This table summarises the maximum atomic spin moment and volume per atom of 14 crystals that contain oxygen. The values are not measured but were calculated with PBE+U in VASP.

```
crystal      structure  max. spin moment of an atom (μB)  volume per atom (Å³)
V2ZnPb3O9        P-3m1                               0.0                 12.73
Ni6SnO8             Cc                               1.7                 18.43
Na2VNiO4          Imma                               1.8                 10.61
Li6NiOF6        I4/mmm                               1.8                  8.59
CsK2CrO3          Cmcm                               2.8                 20.51
Sr3Mn2CrO9         R3m                               3.0                 12.47
Mg4MnO6           R-3c                               3.0                 10.42
ScCoSb2O6         C2/c                               3.1                 13.42
Na3Cr2SbO6        C2/m                               3.7                 12.26
NaMnSiO4          Pnma                               3.9                 11.53
ZrMn4Sn5O15       Cmm2                               3.9                 13.85
Li3Fe4SnO8         P-1                               4.2                 10.11
NaLi3Fe4O8         P-1                               4.3                  9.85
MnMoPb2O6         C2/m                               4.6                 13.57
```

Within this set of crystals, the volume per atom does not appear to depend on the maximum atomic spin moment in any systematic way.